Crystals of space group R-3m: mean nearest-neighbour distance and maximum zone-centre phonon frequency without LO shift

What we had here were 7 crystals of space group R-3m, and for each of them we calculated the mean nearest-neighbour distance and maximum zone-centre phonon frequency without LO shift with PET-OMat-S, using UPET.

```
crystal	mean nearest-neighbour distance (Å)	max. phonon at Γ, no LO shift (cm⁻¹)
Cd5TeSe2S2	2.831	228
Y2C	2.480	374
Hf2Ta3C5	2.260	669
ZnSnN2	2.250	523
LaLuH6	2.208	1152
V2SiC	2.173	702
NaTiO2	2.158	535
```

Looking down the maximum zone-centre phonon frequency without LO shift column, LaLuH6 came out on top with 1152 cm⁻¹, while Cd5TeSe2S2 was at the other end with 228 cm⁻¹. On the whole, maximum zone-centre phonon frequency without LO shift and mean nearest-neighbour distance pulled in opposite directions here. Where the maximum zone-centre phonon frequency without LO shift was higher, the mean nearest-neighbour distance was mostly smaller. An exception we marked was LaLuH6. Its maximum zone-centre phonon frequency without LO shift of 1152 cm⁻¹ was higher than the 535 cm⁻¹ of NaTiO2, but its mean nearest-neighbour distance of 2.208 Å came out larger than the 2.158 Å of NaTiO2.